Table of band gaps for crystals of three elements

For 10 crystals of three elements, the band gaps given below were calculated with r2SCANh using VASP. All structures had been relaxed with r2SCAN prior to the calculations reported here. The mean atomic mass is determined by the formula and is independent of the calculations.

```
crystal   structure  band gap (eV)  mean atomic mass (u)
TlAgTe         Pnma           1.31                146.62
Ag2SnTe3     Cmc2_1           0.68                119.54
MgHg3Se4         Pm           0.65                117.74
Ag2GeTe3     Cmc2_1           0.71                111.86
Ag2SiTe3     Cmc2_1           1.31                104.44
InAgSe2       I-42d           0.92                 95.16
Ba2Bi2O5     P2_1/c           2.91                 85.85
Zn5Se2S3        R3m           2.64                 58.10
TaVO5        P2_1/m           2.66                 44.56
Li3VO4        I-42m           5.35                 16.97
```

Crystals with a higher mean atomic mass generally have a smaller band gap. Take TlAgTe and Ag2GeTe3. The mean atomic mass of TlAgTe is higher, 146.62 u against 111.86 u, but its band gap, 1.31 eV, is larger than that of Ag2GeTe3, 0.71 eV. The band gap ranges from 0.65 eV for MgHg3Se4 to 5.35 eV for Li3VO4.